## Maximum shift of a host atom and outward shift of the neighbours of point defects in crystals that contain phosphorus

For 10 point defects in crystals that contain phosphorus, the maximum shift of a host atom and outward shift of the neighbours were calculated with GFN1-xTB. The program used was tblite. The table below shows the results.

```
crystal     crystal structure                                                                                       defect  max. shift of a host atom (Å)  mean outward shift of neighbours (Å)
B2PN                     P3m1                                                            P-on-N antisite, cell of 36 atoms                            0.3                                   0.2
AlGa2As2P                P3m1                                  Ga-on-As antisite (next to 3 Al and 1 Ga), cell of 24 atoms                            0.3                                   0.0
Al4SbAs2P               P-42m                                                                 As vacancy, cell of 63 atoms                            0.6                                  -0.5
AlGa5As4P2                 R3                                                   P vacancy (next to 4 Ga), cell of 23 atoms                            0.7                                  -0.4
Al5B2P7                  Imm2                                                   Al vacancy (site 1 of 3), cell of 27 atoms                            0.6                                  -0.3
Al2GaInP4                 R3m                                                           P-on-Ga antisite, cell of 32 atoms                            0.2                                  -0.1
GaAlP2                    R3m  Al-on-Ga antisite (site 1 of 2), −2.4% biaxial strain in the (0001) plane, cell of 32 atoms                            0.1                                  -0.1
In4AsP3                   R3m    As-on-In antisite (site 2 of 4), +1% biaxial strain in the (0001) plane, cell of 32 atoms                            0.5                                  -0.2
Al2AsP                   P3m1                 As-on-P antisite, +1.2% biaxial strain in the (0001) plane, cell of 36 atoms                            0.1                                   0.1
AlGa4In3P8                 Pm                                            Ga-on-In antisite (site 1 of 3), cell of 32 atoms                            0.2                                  -0.1
```

The table shows a tendency for the maximum shift of a host atom to decrease as the outward shift of the neighbours increases. Some crystals do not fit this tendency. The tendency does not hold for the P-on-N antisite in B2PN and the Al-on-Ga antisite in GaAlP2. For the P-on-N antisite in B2PN, the outward shift of the neighbours is 0.2 Å and the maximum shift of a host atom is 0.3 Å. For the Al-on-Ga antisite in GaAlP2, they are -0.1 Å and 0.1 Å. So the P-on-N antisite in B2PN has the larger outward shift of the neighbours but the larger maximum shift of a host atom.